### Computed formation energy, lattice parameter c and band gap across crystals of space group I-42d

In this experiment the formation energy, lattice parameter c and band gap of 13 crystals of space group I-42d were computed with BEEF-vdW, and VASP was used for all runs. The table collects the results.

```
crystal  formation energy (eV/atom)  c (Å)  band gap (eV)
LiGaS2                      -1.1218  10.47          2.997
CdSiP2                      -0.2029  10.54          1.579
AgGaS2                      -0.5696  10.54          1.081
GaCuS2                      -0.6363  10.67          0.734
GaAuS2                      -0.3940  10.73          0.000
CdGeP2                      -0.0964  10.98          0.621
ScCuS2                      -1.2347  11.46          1.245
InAgS2                      -0.4841  11.49          0.488
CuBiS2                      -0.2455  11.66          0.398
TlAgS2                      -0.1669  11.95          0.000
Zn2TeSe                     -0.5876  11.99          0.973
CdPbP2                       0.1050  12.17          0.000
Mg2TeSe                     -1.0795  12.50          2.344
```

The formation energy spans from -1.2347 eV/atom for ScCuS2 to 0.1050 eV/atom for CdPbP2. As a rule, where the band gap is larger, the formation energy is lower. The tendency does not hold for CdSiP2 compared with GaCuS2. With 1.579 eV its band gap is larger than the 0.734 eV of GaCuS2, while its formation energy of -0.2029 eV/atom is higher than -0.6363 eV/atom. Another case of this kind involves CdGeP2 and GaAuS2. Although CdGeP2 has the larger band gap of the two, 0.621 eV compared with 0.000 eV, its formation energy of -0.0964 eV/atom is higher than the value of -0.3940 eV/atom found for GaAuS2. A mean formation energy of -0.0648 eV/atom is found for the 3 crystals that contain cadmium, compared with -0.6520 eV/atom for all others.